The lattice parameter b and lattice parameter a of crystals of space group Pnnm that contain boron, as calculated

For 7 crystals of space group Pnnm that contain boron, the lattice parameter b and lattice parameter a were calculated with PET-OMat-S, using UPET, and are collected in the following table.

```
crystal,b (Å),a (Å)
Pt2B,5.668,4.279
FeB4,5.281,4.508
Mg3B2O6,5.459,4.543
RuB4,5.531,4.684
CrB4,5.462,4.722
Ag2B,5.358,4.833
In2B,5.924,5.255
```

The largest lattice parameter a in the table is found for In2B (5.255 Å), and the smallest for Pt2B (4.279 Å). No clear relation between the lattice parameter b and the lattice parameter a can be seen in this table.